Using WC in GPAW 26.7.0, we obtained the densities of states near the Fermi level of 6 crystals of space group Pm-3. The table shows them. Structural relaxation was done separately, with PBE. The column for mean atomic mass is derived from the formula rather than calculated.

\begin{tabular}{lrr}
\hline
crystal & mean atomic mass (u) & DOS within 0.2 eV of the Fermi level (states/eV per atom) \\
\hline
Ta6SnPb & 176.5 & 1.14 \\
Ta6AlSb & 154.3 & 1.18 \\
Mo6SnPb & 112.7 & 0.62 \\
Nb6SnPb & 110.4 & 1.38 \\
Nb6AlSb & 88.3 & 1.39 \\
V6AlSb & 56.8 & 1.51 \\
\hline
\end{tabular}

The highest density of states near the Fermi level in the table belongs to V6AlSb (1.51 states/eV per atom). The lowest density of states near the Fermi level belongs to Mo6SnPb (0.62 states/eV per atom). The density of states near the Fermi level largely runs against the mean atomic mass. Crystals with a higher mean atomic mass mostly show a lower density of states near the Fermi level. Compare Ta6SnPb with Mo6SnPb. The mean atomic mass of Ta6SnPb is higher, at 176.5 u against 112.7 u. But its density of states near the Fermi level is higher, at 1.14 states/eV per atom against 0.62 states/eV per atom. In the series V6AlSb 1.51 states/eV per atom, Nb6AlSb 1.39 states/eV per atom, Ta6AlSb 1.18 states/eV per atom, one element moves down its group. The density of states near the Fermi level falls at each step.